The table lists the electron affinity, surface energy and band gap of 7 films that contain arsenic, calculated with PBEsol in GPAW 26.7.0.

```
crystal           crystal structure    film  electron affinity (eV)  surface energy (J/m²)  band gap (eV)
Al4GaAs5(100)                  Imm2   6.0 Å                   5.095                   0.84           0.22
Al4As3P(010)                     Cm   6.0 Å                   4.542                   0.82           0.99
AlAs(11-20)                wurtzite  12.1 Å                   3.930                   0.74           1.50
In6AsP5(010)                     Cm  18.8 Å                   4.299                   0.70           0.79
AlGaInAs3(11-20)               P3m1   6.2 Å                   4.848                   0.68           0.29
Al3SbAs2(11-20)                P3m1  10.3 Å                   4.575                   0.68           0.50
GaInBiAs(11-20)                 R3m   8.8 Å                   3.892                   0.45           0.58
```

The electron affinity mostly decreases as the band gap increases. Al4As3P(010) departs from this trend. Its band gap is larger than that of GaInBiAs(11-20) (0.99 eV against 0.58 eV), yet its electron affinity is larger (4.542 eV against 3.892 eV). AlAs(11-20) has the largest band gap in the table, and Al4GaAs5(100) has the smallest band gap.